**The formation energy and lattice parameter a of crystals of space group P4_2/n compared**

For this exercise we take 13 crystals of space group P4_2/n and tabulate their formation energy and lattice parameter a, values that were calculated with PBE+U using VASP.

| crystal | formation energy (eV/atom) | a (Å) |
|---|---|---|
| EuOs4B4 | -0.261 | 7.626 |
| EuRe4B4 | -0.240 | 7.487 |
| GdFe4B4 | -0.462 | 6.984 |
| EuFe4B4 | -0.319 | 7.050 |
| GdOs4B4 | -0.365 | 7.576 |
| GdIr4B4 | -0.547 | 7.658 |
| GdRu4B4 | -0.457 | 7.471 |
| EuPd4B4 | -0.222 | 7.786 |
| GdFe4C4 | 0.048 | 7.012 |
| EuAg4C4 | 0.589 | 8.586 |
| EuMn4B4 | -0.295 | 7.155 |
| GdIr4C4 | 0.324 | 7.446 |
| EuIr4B4 | -0.475 | 7.722 |

The formation energy does not follow the lattice parameter a in any obvious way here. Taking the 10 crystals that contain boron as one group, we find a mean formation energy of -0.364 eV/atom, and for all other crystals 0.320 eV/atom.